The following entries cover 8 crystals of space group C2 that contain nitrogen. Their band gaps are calculated values, obtained with r2SCAN in the unnamed plane-wave code. Before these calculations, the structures were relaxed with PBEsol. The mean atomic mass is not a calculated result but follows directly from the formula.

```
crystal       band gap (eV)  mean atomic mass (u)
Si3Ge3N8               3.48                  29.6
Si2Ge3SnN8             2.40                  36.1
Ge3Sn3N8               1.00                  49.0
Zr3Hf2AlN6             0.00                  61.8
Zr6Hf4VAlN12           0.00                  62.8
HfTiN2                 0.00                  63.6
Zr3Hf2VN6              0.00                  63.8
Au4N3Cl3               0.60                  93.6
```

Among the entries, 3 crystals contain germanium. Their mean band gap is 2.29 eV, while that of the others is 0.12 eV. A higher mean atomic mass generally goes with a smaller band gap in this table, with some exceptions. Compared with Zr3Hf2AlN6, Au4N3Cl3 has the higher mean atomic mass (93.6 u against 61.8 u) and yet the larger band gap (0.60 eV against 0.00 eV).